Crystals of three elements: elastic constant C13, elastic constant C33 and elastic constant C12

Calculated values (r2SCAN+D4, VASP) of the elastic constant C13, elastic constant C33 and elastic constant C12 for 8 crystals of three elements follow.

```
crystal          C13 (GPa)  C33 (GPa)  C12 (GPa)
GaAlAs2 (P3m1)          33        173         51
GaAlSb2 (P3m1)          25        124         38
In2AsP (R-3m)           62        117         53
MgHgTe2 (P3m1)          26         67         35
Mg4Te3Se (P3m1)         28         66         33
CdH2O2 (P-3m1)          28         63         60
K2IBr (P4/mmm)           5         41          4
KCdSb (P4/nmm)          16         40         12
```

Of all entries, CdH2O2 has the highest elastic constant C12, at 60 GPa, and K2IBr the lowest, at 4 GPa. Crystals with a higher elastic constant C13 mostly have a higher elastic constant C12 as well. The tendency fails for Mg4Te3Se and GaAlSb2. Although Mg4Te3Se has the higher elastic constant C13 (28 GPa against 25 GPa), its elastic constant C12 is lower (33 GPa against 38 GPa).